Here we compare 10 crystals of space group P-3m1 that contain carbon in terms of their volume per atom and density of states near the Fermi level. The values were computed with PBEsol, using GPAW 26.7.0. The mean atomic mass column needs no calculation, since it is fixed by the formula of each crystal.

| crystal | mean atomic mass (u) | volume per atom (Å³) | DOS within 0.2 eV of the Fermi level (states/eV per atom) |
|---|---|---|---|
| NbPbC2 | 81.0 | 16.346 | 0.4 |
| Zr5VC4 | 55.5 | 14.516 | 0.3 |
| TiAlWC | 67.7 | 13.277 | 0.3 |
| TaNbC2 | 74.5 | 12.887 | 0.4 |
| ZrHf2C2N | 81.0 | 12.182 | 0.2 |
| TiCrAlC | 34.7 | 12.162 | 0.5 |
| NbSiC2 | 36.3 | 11.563 | 0.2 |
| HfNb2CN2 | 67.4 | 10.992 | 0.4 |
| InCuB2C2 | 37.3 | 10.120 | 0.2 |
| Ti3CN2 | 30.6 | 9.531 | 0.4 |

The volume per atom spans a range from 9.531 Å³ for Ti3CN2 to 16.346 Å³ for NbPbC2. Crystals with a higher mean atomic mass mostly show a larger volume per atom too, even if a few do not follow this pattern. A counterexample is provided by ZrHf2C2N and Zr5VC4. With a mean atomic mass of 81.0 u, ZrHf2C2N lies above Zr5VC4 at 55.5 u, but its volume per atom, at 12.182 Å³, is smaller than the 14.516 Å³ found for Zr5VC4. If we separate out the 3 crystals that contain nitrogen, their mean volume per atom comes to 10.902 Å³, while the rest average 12.982 Å³.